Listed here are 17 crystals of two elements with their mean nearest-neighbour distance and minimum direct gap. The values come from calculations with optB88-vdW, run in CP2K 2026.2.

```
crystal    structure  mean nearest-neighbour distance (Å)  minimum direct gap (eV)
MoS2             R3m                                2.433                      1.6
Si3Sn          P-4m2                                2.459                      0.7
CO2             C2/c                                1.390                      6.8
SrH2            Pnma                                2.469                      4.0
WSe2          P6_3mc                                2.558                      1.5
LiBr       rock salt                                2.742                      5.0
HgTe          P3_221                                2.807                      0.5
CdS2            Pa-3                                2.323                      1.3
WSe2        P6_3/mmc                                2.557                      1.4
SnO2           Fd-3m                                1.929                      1.3
HgCl          I4/mmm                                2.522                      2.6
SrCl2       fluorite                                3.032                      5.4
Ge3N4          Fd-3m                                1.957                      1.7
TiGe     zinc blende                                2.535                      0.3
SiC             R-3m                                1.773                      2.2
TiO2        I4_1/amd                                1.945                      2.4
SnCl4           P2/c                                2.433                      1.9
```

Of the crystals listed, CO2 has the largest minimum direct gap, 6.8 eV, and TiGe the smallest, 0.3 eV. The mean nearest-neighbour distance gives little guide to the minimum direct gap here.